The table below collects the outward shift of the neighbours, maximum shift of a host atom and defect formation energy of 20 point defects in crystals that contain silicon, all of which were calculated with r2SCAN+rVV10 in the unnamed plane-wave code.

| crystal | crystal structure | defect | mean outward shift of neighbours (Å) | max. shift of a host atom (Å) | defect formation energy (eV) |
|---|---|---|---|---|---|
| Si3Ge5Sn2 | Imm2 | Ge vacancy (site 2 of 3), cell of 29 atoms | −0.5 | 1.8 | 2.4 |
| Si4C | C2/m | C-on-Si antisite (site 2 of 4), cell of 30 atoms | −0.3 | 0.4 | −1.2 |
| Si3GeO8 | P1 | O vacancy (site 2 of 8), cell of 23 atoms | −0.2 | 0.4 | 4.4 |
| SiGe | zinc blende | Ge vacancy, cell of 31 atoms | −0.2 | 0.2 | 4.1 |
| CaAl8Au4Si | P4mm | Au vacancy (site 1 of 4), cell of 27 atoms | −0.1 | 0.1 | 3.0 |
| Si3N4 | P6_3/m | N vacancy (site 2 of 2), cell of 41 atoms | −0.1 | 0.1 | 6.4 |
| CdSiSnO5 | C2/c | Si vacancy, cell of 47 atoms | −0.1 | 0.7 | 13.5 |
| Ti2MoSi6 | C222 | Mo vacancy, cell of 35 atoms | 0.0 | 0.1 | 4.2 |
| Tl2HgSiTe4 | I-42m | Hg vacancy, cell of 31 atoms | 0.0 | 0.2 | 1.7 |
| CoCuSi4 | R-3m | Cu-on-Si antisite (10-fold site), cell of 24 atoms | 0.0 | 0.1 | 0.5 |
| GeSiC2 | P-6m2 | C vacancy (next to 3 Si), cell of 35 atoms | 0.0 | 0.0 | 4.4 |
| YIr2Si2 | I4/mmm | Y vacancy, cell of 24 atoms | 0.0 | 0.0 | 4.7 |
| SiSnS4 | P-4m2 | Si-on-S antisite (next to 2 Si), cell of 24 atoms | 0.0 | 0.1 | 3.1 |
| NiRuSiGe | P2_1 | Si-on-Ru antisite, cell of 32 atoms | 0.0 | 0.3 | 3.6 |
| Th2SiGe | Pmc2_1 | Th vacancy (next to 4 Ge and 3 Si), cell of 31 atoms | 0.0 | 0.2 | 3.7 |
| Zn2SiO4 | I-42d | Zn vacancy, cell of 27 atoms | 0.1 | 0.1 | 7.3 |
| SiGeO4 | Cmmm | Si vacancy, cell of 23 atoms | 0.1 | 0.2 | 15.4 |
| SiGe2Sn | P-4m2 | Sn-on-Ge antisite, cell of 32 atoms | 0.1 | 0.1 | 0.3 |
| Si9Sn | R3m | Sn-on-Si antisite (site 1 of 9), cell of 30 atoms | 0.2 | 0.2 | −0.3 |
| BaSi2 | CdI2 type | Ba-on-Si antisite, cell of 54 atoms | 0.2 | 0.4 | 4.4 |

The highest defect formation energy in the table is found for the Si vacancy in SiGeO4, namely 15.4 eV, and the lowest for the C-on-Si antisite in Si4C, namely −1.2 eV. In this table, the defect formation energy and the maximum shift of a host atom do not appear to be related in any clear way. For the 4 crystals that contain oxygen, the defect formation energy averages 10.2 eV, whereas for the remaining crystals it averages 2.8 eV.

The defects considered here are neutral, and their energies refer to atoms exchanged with the pure elements.